**Summary of distance to the site's neighbours, change in volume per atom and density of states near the Fermi level for point defects in crystals that contain nitrogen**

The following table gives the distance to the site's neighbours, change in volume per atom and density of states near the Fermi level of 7 point defects in crystals that contain nitrogen, as calculated in VASP 6.6.1 with r2SCAN.

```
crystal    crystal structure                      defect  mean distance to neighbours (Å)  change in volume (%)  DOS within 0.4 eV of the Fermi level (states/eV per atom)
AlGaAsN                 P3m1                       25% C                            1.921                 -0.59                                                       0.15
V2CN                  P4/mmm   B-doped, cell of 32 atoms                            2.106                  0.48                                                       0.65
NbN                  WC type                      25% Zn                            2.255                 -1.17                                                       0.43
Hf4CN3                  Cmmm  Ta-doped, cell of 32 atoms                            2.264                 -0.54                                                       0.25
Ta4CN2                I4/mmm                       10% O                            2.271                  0.17                                                       0.39
HfTi3C2N2               Pmmm                       25% O                            2.289                  0.52                                                       0.27
MoN                 P6_3/mmc                    6.25% Lu                            2.290                  1.59                                                       0.38
```

The change in volume per atom and the distance to the site's neighbours mostly move in the same direction. A crystal with a larger change in volume per atom usually also has a larger distance to the site's neighbours. One exception: B-doped V2CN has a larger change in volume per atom than Ta-doped Hf4CN3 (0.48 % against -0.54 %), while the distance to the site's neighbours of B-doped V2CN is smaller (2.106 Å against 2.264 Å). The largest distance to the site's neighbours in the table belongs to MoN with 6.25% Lu (2.290 Å), and the smallest belongs to AlGaAsN with 25% C (1.921 Å).